This brief covers 6 films with (100) faces. Their band gap and ionisation energy were calculated with PW91, run in VASP. The crystal structures had been relaxed beforehand with PBEsol.

```
crystal       crystal structure    film  band gap (eV)  ionisation energy (eV)
In3SbP2(100)              I-4m2   4.3 Å            1.1                   4.738
Sc2AlN3(100)             Cmc2_1   5.3 Å            0.8                   2.893
Sc2O3(100)                 C2/m  11.3 Å            3.8                   6.538
HfTiO4(100)               I-4m2   7.8 Å            3.0                   6.883
AlB2N3(100)               I-4m2   8.1 Å            1.4                   5.393
LiAlBr4(100)               Cmmm  16.8 Å            0.8                   6.178
```

Where the band gap is larger, the ionisation energy is mostly higher too. For In3SbP2(100) and LiAlBr4(100) the order is different: In3SbP2(100) has the larger band gap (1.1 eV versus 0.8 eV), while its ionisation energy (4.738 eV) is lower than that of LiAlBr4(100) (6.178 eV). The 3 crystals that contain aluminium have a mean band gap of 1.0 eV, against 2.6 eV for the others.